## Crystals that contain nitrogen and their Young's modulus, bulk modulus and density

We calculated the Young's modulus, bulk modulus and density of 12 crystals that contain nitrogen with MACE-MPA-0, using MACE 0.3.16, and collected the results in the table.

```
crystal	structure	Young's modulus (GPa)	bulk modulus (GPa)	density (g/cm³)
Ge2N2O	Imm2	114	75	4.5
Ca2CdC3N6	C2/m	63	75	3.0
TaW2N3	Amm2	449	464	16.1
TiInN2	C2/m	198	187	6.9
Al5P3N2	Imm2	127	106	2.7
ScInN2	P-3m1	266	168	6.3
Sc2AlInN4	P3m1	143	142	4.3
KTiCuN2	P-4m2	57	74	3.7
Hf3Sn3N8	Imm2	190	164	8.9
YScN2	C2/m	337	183	5.1
MnMoN	I-4m2	238	156	8.1
Ga2In3As3N2	Cm	71	68	5.8
```

Where the density is higher, the Young's modulus is usually higher too. YScN2 and Hf3Sn3N8 break the rule: Hf3Sn3N8 has a higher density (8.9 g/cm³ against 5.1 g/cm³) and still a lower Young's modulus (190 GPa against 337 GPa). Ga2In3As3N2 and Sc2AlInN4 also break the trend. Of the two, Ga2In3As3N2 has the higher density, 5.8 g/cm³ compared with 4.3 g/cm³, yet its Young's modulus, 71 GPa, is lower than that of Sc2AlInN4, 143 GPa.